Calculated estimated Vickers hardness, maximum zone-centre phonon frequency without LO shift and Poisson's ratio of crystals of space group R3m

Below are estimated Vickers hardness, maximum zone-centre phonon frequency without LO shift and Poisson's ratio of 10 crystals of space group R3m. All values were calculated with PET-OMat-S in UPET.

| crystal | estimated Vickers hardness (GPa) | max. phonon at Γ, no LO shift (cm⁻¹) | Poisson's ratio |
|---|---|---|---|
| GaIn6As6P | 4.08 | 299.02 | 0.273 |
| Ga3In4As7 | 4.23 | 245.26 | 0.269 |
| Ga5B2N7 | 5.86 | 1132.77 | 0.408 |
| AlB3As2P2 | 9.76 | 754.26 | 0.249 |
| Al2Ga2SbAs3 | 5.30 | 355.47 | 0.243 |
| Ga5As2P3 | 6.67 | 361.67 | 0.232 |
| AlGa6As4P3 | 6.34 | 367.86 | 0.239 |
| Al6InSb7 | 3.87 | 315.03 | 0.267 |
| In5As2P3 | 4.38 | 307.57 | 0.269 |
| Al4Sb3As | 4.48 | 351.42 | 0.260 |

The maximum zone-centre phonon frequency without LO shift and the estimated Vickers hardness tend to rise together: a higher maximum zone-centre phonon frequency without LO shift mostly comes with a higher estimated Vickers hardness. The trend fails for Ga5B2N7 against Ga5As2P3. Maximum zone-centre phonon frequency without LO shift: 1132.77 cm⁻¹ and 361.67 cm⁻¹. Estimated Vickers hardness: 5.86 GPa and 6.67 GPa. So Ga5B2N7 has the higher maximum zone-centre phonon frequency without LO shift, yet its estimated Vickers hardness is lower.